The change in volume per atom and distance to the site's neighbours of point defects in crystals that contain lead

For 10 point defects in crystals that contain lead we tabulate the change in volume per atom and distance to the site's neighbours. These are computed results, obtained with CHGNet 0.3.0 using the chgnet package.

```
crystal     crystal structure                      defect  change in volume (%)  mean distance to neighbours (Å)
PbTe                rock salt  Sn-doped, cell of 32 atoms                 -0.52                            3.220
PdPb2                  I4/mcm                      25% Pt                  0.25                            2.992
Sn2Pb3Se4S                 Cm                    16.7% In                 -1.04                            2.909
Cs2CdPbCl6             P4/mmm  Se-doped, cell of 40 atoms                  0.36                            2.738
TaPbSe2                 P-6m2                     11.1% W                 -0.19                            2.581
CaMo2PbO8                 I-4                    3.12% Cl                  2.63                            2.457
K2Si2Pb2O7                P-3   P-doped, cell of 26 atoms                  6.02                            2.395
SrHf2PbO6               I-42m  Sc-doped, cell of 40 atoms                 -0.05                            2.118
ZrTiPb2O6                I4mm  Ga-doped, cell of 30 atoms                 -1.36                            2.045
Ba2TiPbO6                P4mm   V-doped, cell of 40 atoms                  0.44                            1.862
```

Sorting the crystals by distance to the site's neighbours does not bring any clear order to the change in volume per atom. If we separate out the 5 crystals that contain oxygen, their mean distance to the site's neighbours comes to 2.175 Å, compared with 2.888 Å for the rest. For the distance to the site's neighbours, the extremes are Sn-doped PbTe (3.220 Å) and V-doped Ba2TiPbO6 (1.862 Å), the former being the largest and the latter the smallest.